I calculated the cohesive energies of 14 crystals that contain strontium with Hartree-Fock in VASP, and the table below lists the results. The geometries come from an earlier relaxation with r2SCAN. The column with mean atomic mass is taken from the formula, not from any calculation.

```
crystal    structure  mean atomic mass (u)  cohesive energy (eV/atom)
SrBiAsO6        P312                    52                      1.910
SrMgC4          Cmmm                    27                      3.860
SrMg2O3         Immm                    31                      3.461
Sr2SiGeO6      Fm-3m                    37                      3.519
SrC2            C2/m                    37                      4.127
Sr2SiO4       I4/mmm                    38                      3.794
SrO        rock salt                    52                      3.332
SrCd2O3         Immm                    60                      2.015
Sr3PbO4        Pm-3m                    67                      2.862
SrCa2O3         Immm                    36                      3.352
SrZn2O3         Immm                    44                      2.540
SrO        NiAs type                    52                      3.212
SrO         P6_3/mmc                    52                      3.273
BaSrO4          Cmmm                    48                      2.351
```

Where the cohesive energy is higher, the mean atomic mass tends to be lower, with some exceptions. An exception I find is SrO (rock salt), whose cohesive energy (3.332 eV/atom) is higher than that of SrZn2O3 (2.540 eV/atom) while its mean atomic mass (52 u) is higher than that of SrZn2O3 (44 u).